## Crystals of space group R-3m: elastic constant C44, density and elastic constant C13

For 10 crystals of space group R-3m we list here the elastic constant C44, density and elastic constant C13, which were obtained from calculations with SevenNet-l3i5+D3(BJ), carried out in SevenNet.

```
crystal	C44 (GPa)	density (g/cm³)	C13 (GPa)
Ge5SnN8	115.8	6.6	115
Sc8AlGaN10	112.7	4.6	108
HfGe5N8	118.0	7.3	103
Mg2AlGa3O8	67.4	4.7	98
Li3AgF4	7.6	4.4	44
Sb2Te3	26.0	6.6	32
Sr2NF	31.7	4.6	30
NaN3	2.8	1.9	25
Cs2CdS2O6	15.4	4.5	18
CsNaI2O8	3.8	4.0	5
```

A tendency can be seen between the two properties, in that a higher elastic constant C44 usually comes with a higher density. The tendency does not hold everywhere. Compared with Sb2Te3, Sc8AlGaN10 has the higher elastic constant C44 (112.7 GPa against 26.0 GPa) but a density that is lower, 4.6 g/cm³ against 6.6 g/cm³. The highest density in the table belongs to HfGe5N8 and the lowest to NaN3, the two values being 7.3 g/cm³ and 1.9 g/cm³. Calculations of this kind do not show whether all of these crystals can actually be made, and some of them exist only on paper.